Using VASP, PBEsol calculations were carried out for 14 crystals of space group P2/c. The table holds their calculated band gap and formation energy. No calculation was needed for the mean atomic mass, which followed from the formula. As is usual for PBEsol, the calculated band gaps were likely smaller than measured ones.

| crystal | band gap (eV) | formation energy (eV/atom) | mean atomic mass (u) |
|---|---|---|---|
| ZrHfO4 | 4.10 | −3.5822 | 55.6 |
| TaAlO4 | 3.62 | −3.0276 | 45.3 |
| TaInO4 | 3.60 | −2.4433 | 60.0 |
| HfGeO4 | 3.57 | −2.6199 | 52.5 |
| TaGaO4 | 3.46 | −2.5299 | 52.4 |
| Ca2Mg4Se3S3 | 2.30 | −1.5978 | 42.5 |
| AlAgMo2O8 | 1.59 | −2.0158 | 37.9 |
| VGaO4 | 1.50 | −2.1794 | 30.8 |
| ZnWS4 | 0.00 | −0.3896 | 62.9 |
| MgWS4 | 0.00 | −0.6513 | 56.1 |
| SrCaN | 0.00 | −0.7423 | 47.2 |
| ZrNbSi4 | 0.00 | −0.6524 | 49.4 |
| CuWO4 | 0.00 | −1.6288 | 51.9 |
| SnPb | 0.00 | 0.0558 | 163.0 |

The series TaAlO4 3.62 eV, TaGaO4 3.46 eV, TaInO4 3.60 eV differed in one element only, taken down a group, yet the band gap went up at some steps and down at others. In general, the band gap was smaller where the formation energy was higher. Against this, Ca2Mg4Se3S3 had a higher formation energy than VGaO4 (−1.5978 eV/atom and −2.1794 eV/atom), while its band gap was larger (2.30 eV and 1.50 eV). For Ca2Mg4Se3S3 the formation energy was −1.5978 eV/atom and the band gap 2.30 eV. For CuWO4 the formation energy was close, at −1.6288 eV/atom, but the band gap was 0.00 eV.